Bulk modulus and lattice parameter a across crystals with the rock-salt structure that contain antimony

The table lists bulk modulus and lattice parameter a for 7 crystals with the rock-salt structure that contain antimony, calculated with PET-OMat-S in UPET. The mean atomic mass column comes from the chemical formula, not from the calculations.

| crystal | bulk modulus (GPa) | mean atomic mass (u) | a (Å) |
|---|---|---|---|
| SiSb | 68.8 | 74.92 | 5.637 |
| GeSb | 65.9 | 97.19 | 5.829 |
| LaSb | 49.5 | 130.34 | 6.549 |
| ScSb | 63.9 | 83.36 | 5.893 |
| SnSb | 48.4 | 120.23 | 6.179 |
| PbSb | 37.3 | 164.48 | 6.369 |
| YSb | 59.1 | 105.33 | 6.208 |

As a rule, the bulk modulus is lower in crystals whose mean atomic mass is higher. GeSb and ScSb break the pattern. Mean atomic mass: 97.19 u for GeSb, 83.36 u for ScSb. Bulk modulus: 65.9 GPa for GeSb, 63.9 GPa for ScSb, so the bulk modulus of GeSb is higher. Bulk modulus is highest for SiSb, at 68.8 GPa, and lowest for PbSb, at 37.3 GPa. In the series SiSb 68.8 GPa, GeSb 65.9 GPa, SnSb 48.4 GPa, PbSb 37.3 GPa, each step down the group gives a lower value of bulk modulus.